This table gathers the surface energy and mean nearest-neighbour distance of 15 films with (001) faces that contain ruthenium, all computed at the PET-OMat-S level with UPET.

```
crystal,crystal structure,film,surface energy (J/m²),mean nearest-neighbour distance (Å)
RuWO4(001),P-42_1m,11.3 Å,1.9,1.931
CoRuSi2(001),P2_1,13.7 Å,1.9,2.341
NiRuSiGe(001),P2_1,9.4 Å,1.5,2.364
AlRu(001),P2_13,7.1 Å,1.9,2.425
Ru2Sb2TeS(001),P2_1,6.0 Å,1.3,2.426
Ru2SiGe(001),P2_1,4.8 Å,2.0,2.427
Co4Ru(001),C2/m,10.5 Å,2.7,2.463
Co5Ru(001),P2/m,12.4 Å,2.2,2.486
PtRuSiGe(001),P2_1,9.8 Å,1.0,2.490
CoNiRu(001),P2_1/m,12.3 Å,2.3,2.507
Al3Ru2(001),I4/mmm,7.1 Å,1.2,2.539
NiRuMo(001),C2/m,12.0 Å,2.9,2.554
GaRu2Bi(001),P2_1,15.2 Å,0.7,2.602
Ru(001),fcc,21.0 Å,3.0,2.635
Pt4Ru(001),Immm,13.8 Å,1.8,2.708
```

No consistent connection between surface energy and mean nearest-neighbour distance can be read from these values. Among these crystals, Pt4Ru(001) has the largest mean nearest-neighbour distance, at 2.708 Å, and RuWO4(001) the smallest, at 1.931 Å.